### Calculated density, volume per atom and formation energy for crystals with the half-Heusler structure that contain silicon

Using Quantum ESPRESSO and LDA, I worked out the density, volume per atom and formation energy of 8 crystals with the half-Heusler structure that contain silicon. The results are gathered in the table.

```
crystal  density (g/cm³)  volume per atom (Å³)  formation energy (eV/atom)
PdPtSi              12.3                 14.83                      -0.724
ZrPdSi               7.0                 17.95                      -0.845
NiPtSi              11.2                 13.88                      -0.226
CoMoSi               7.5                 13.49                      -0.270
NiPdSi               7.8                 13.73                      -0.202
CoWSi               11.0                 13.59                      -0.164
PtRhSi              12.6                 14.35                      -0.833
NbCoSi               7.1                 14.11                      -0.721
```

As a rule of thumb, the volume per atom and the formation energy pull in opposite directions here: where the volume per atom is larger, the formation energy tends to be lower. The rule does not hold for NiPdSi compared with CoMoSi. Its volume per atom is larger (13.73 Å³ versus 13.49 Å³), but its formation energy is higher (-0.202 eV/atom versus -0.270 eV/atom). The volumes per atom range from 13.49 Å³ for CoMoSi up to 17.95 Å³ for ZrPdSi. If I separate the 3 crystals that contain palladium from the others, their mean volume per atom comes to 15.50 Å³, compared with 13.88 Å³.

I should mention that LDA usually underestimates volumes slightly, and the densities therefore come out slightly too high.